Calculated electron affinity and band gap for films with (001) faces

This table gives the electron affinity and band gap of 10 films with (001) faces. The values are results of calculations with TPSS in VASP. The structures used here come from an earlier relaxation with r2SCAN.

| crystal | crystal structure | film | electron affinity (eV) | band gap (eV) |
|---|---|---|---|---|
| BeO(001) | P4_2/mnm | 5.4 Å | 1.470 | 5.6 |
| SiO2(001) | C2/c | 3.4 Å | 3.298 | 5.1 |
| CsReO4(001) | I4_1/amd | 7.3 Å | 2.812 | 4.5 |
| NaI(001) | rock salt | 12.8 Å | 1.949 | 4.1 |
| HfSnO4(001) | P2_1/m | 13.6 Å | 4.226 | 2.4 |
| TaNO(001) | P2_1/c | 5.2 Å | 4.439 | 2.0 |
| NaSbO2(001) | C2/c | 10.9 Å | 2.936 | 1.8 |
| AgCl(001) | rock salt | 8.2 Å | 4.164 | 1.3 |
| MgTe(001) | rock salt | 14.9 Å | 4.264 | 0.7 |
| In2AsP(001) | P2_13 | 11.1 Å | 4.291 | 0.6 |

Crystals with a larger band gap tend to have a smaller electron affinity. The rule is not strict. Compare SiO2(001) and NaI(001). The band gap of SiO2(001) is larger, at 5.1 eV against 4.1 eV. Yet its electron affinity is larger: 3.298 eV against 1.949 eV.